The isotopically pure lattice thermal conductivity at 300 K and Debye temperature of 6 crystals of space group Fm-3m appear in the table that follows. They come from calculations with PBEsol, carried out in VASP.

| crystal | lattice thermal conductivity at 300 K, single isotopes (W/(m K)) | elastic Debye temperature (K) |
|---|---|---|
| Li3Bi | 2 | 264.07 |
| Sr6SnO8 | 5 | 423.81 |
| Sr6GeO8 | 4 | 447.02 |
| Sr6TiO8 | 4 | 467.38 |
| Ba2TiSnO6 | 7 | 546.50 |
| Ca6GeO8 | 9 | 624.39 |

Looking down the Debye temperature column, the values run from 264.07 K for Li3Bi up to 624.39 K for Ca6GeO8. As a general tendency, where the Debye temperature is higher, the isotopically pure lattice thermal conductivity at 300 K is higher too. Compare Sr6TiO8 with Sr6SnO8: Sr6TiO8 has the higher Debye temperature, 467.38 K as against 423.81 K, and yet its isotopically pure lattice thermal conductivity at 300 K (4 W/(m K)) is lower than that of Sr6SnO8 (5 W/(m K)).